### Calculated mean nearest-neighbour distance and density of states near the Fermi level for crystals of space group P2/m

Here we have 8 crystals of space group P2/m, and for each one the table lists the mean nearest-neighbour distance and density of states near the Fermi level, which we calculated with PBE in CP2K 2026.2.

| crystal | mean nearest-neighbour distance (Å) | DOS within 0.2 eV of the Fermi level (states/eV per atom) |
|---|---|---|
| ScVMo2 | 2.679 | 1.040 |
| TaNbMo2 | 2.777 | 0.674 |
| Nb2Se5 | 2.521 | 0.646 |
| NiCuSe2S2 | 2.308 | 0.583 |
| Al5Ag | 2.803 | 0.361 |
| Cu3AuGe4 | 2.541 | 0.347 |
| TiTaNb2C4 | 2.209 | 0.344 |
| Cd4Te2SeS | 2.893 | 0.269 |

So here the mean nearest-neighbour distance doesn't follow the density of states near the Fermi level in any obvious way. For density of states near the Fermi level, the two ends are ScVMo2 at 1.040 states/eV per atom and Cd4Te2SeS at 0.269 states/eV per atom.